# Computed Debye temperature and bulk modulus for crystals of space group Pmmm

Listed below are 11 crystals of space group Pmmm together with their Debye temperature and bulk modulus. These quantities were computed at the EAM level, and LAMMPS 22 Jul 2025 was used for all calculations.

| crystal | elastic Debye temperature (K) | bulk modulus (GPa) |
|---|---|---|
| FeCoAuPd | 284.00 | 175 |
| Fe2CoNi | 349.77 | 140 |
| Fe2CoPd | 314.09 | 155 |
| Fe2CoNi5 | 414.59 | 160 |
| CoAg3 | 274.38 | 122 |
| CoNiCu2 | 408.45 | 146 |
| Fe3Co3Ni2 | 366.99 | 151 |
| Fe2CoPt | 262.21 | 170 |
| AlCoNiPt | 294.53 | 159 |
| Ag3Pt | 235.73 | 135 |
| Co2NiPt | 308.55 | 191 |

Among the crystals considered, Fe2CoNi5 has the highest Debye temperature, at 414.59 K, while the lowest Debye temperature, 235.73 K, is obtained for Ag3Pt. When the bulk modulus is compared with the Debye temperature, no clear pattern emerges. The Debye temperature of Fe2CoPd and Co2NiPt is almost the same (314.09 K and 308.55 K), but their bulk modulus differs clearly (155 GPa and 191 GPa).